In this example we computed the minimum optical phonon frequency and formation energy of 10 crystals that contain tantalum. Every calculation used PET-OMat-S and was run in UPET.

```
crystal      structure  min. optical phonon at Γ (cm⁻¹)  formation energy (eV/atom)
Ta2AgSb3         P-4m2                             76.9                        0.07
Ta3Ag       Cu3Au type                            113.6                        0.27
Ta2MoSi5Ge          Cm                            113.3                       -0.37
TaW3Mo            Fmm2                             73.9                       -0.05
TaAl2Ni          I-4m2                            130.8                       -0.22
TaV5N6           P-6m2                             94.8                       -1.19
Ta2ZnPb           Pmmm                            -53.4                        0.43
Ta2NbVGe2         P3m1                            -66.5                        0.09
GdTaP2Cl2         R-3m                           -103.9                       -0.68
Ta2NbN3       P6_3/mmc                             66.2                       -0.96
```

The highest formation energy in the table belonged to Ta2ZnPb, with 0.43 eV/atom, and the lowest to TaV5N6, with -1.19 eV/atom. We looked for a trend between the formation energy and the minimum optical phonon frequency and did not find one in this table. In the table above, a negative phonon frequency stood for an imaginary frequency. Such a value showed that the structure was not stable in this form.